**Computed Young's modulus and mean nearest-neighbour distance for crystals of space group I-42m**

The Young's modulus and mean nearest-neighbour distance of the 10 crystals of space group I-42m in the following table are calculated values, obtained with PET-OMAD-S as implemented in UPET 0.3.1. Unlike the other columns, the mean atomic mass is derived from the formula rather than calculated.

\begin{tabular}{lrrr}
\hline
crystal & Young's modulus (GPa) & mean atomic mass (u) & mean nearest-neighbour distance (Å) \\
\hline
Cs2HgSnTe4 & 21.58 & 137 & 3.0358 \\
Pt4TeS3 & 57.17 & 126 & 2.3540 \\
Cu2HgGeTe4 & 48.68 & 114 & 2.5941 \\
AlIn3Sb4 & 56.23 & 107 & 2.7285 \\
In4SbAsP2 & 66.33 & 90 & 2.6085 \\
Ga4SbAsP2 & 98.41 & 67 & 2.4226 \\
MgAg2SnS4 & 47.76 & 61 & 2.4485 \\
Al4SbAsP2 & 92.75 & 46 & 2.4355 \\
Li4Cu3AgS4 & 80.17 & 38 & 2.3951 \\
GaAl3N4 & 277.98 & 26 & 1.9009 \\
\hline
\end{tabular}

In general, a higher Young's modulus goes along with a smaller mean nearest-neighbour distance in this set. The tendency does not hold for every pair. Al4SbAsP2 has the higher Young's modulus (92.75 GPa against 57.17 GPa for Pt4TeS3), yet its mean nearest-neighbour distance of 2.4355 Å is larger than that of Pt4TeS3, at 2.3540 Å. At one end of the range stands GaAl3N4, whose Young's modulus of 277.98 GPa is the highest in the table, and at the other end Cs2HgSnTe4, with 21.58 GPa. The series Al4SbAsP2 92.75 GPa, Ga4SbAsP2 98.41 GPa, In4SbAsP2 66.33 GPa shows no steady trend in the Young's modulus down the group.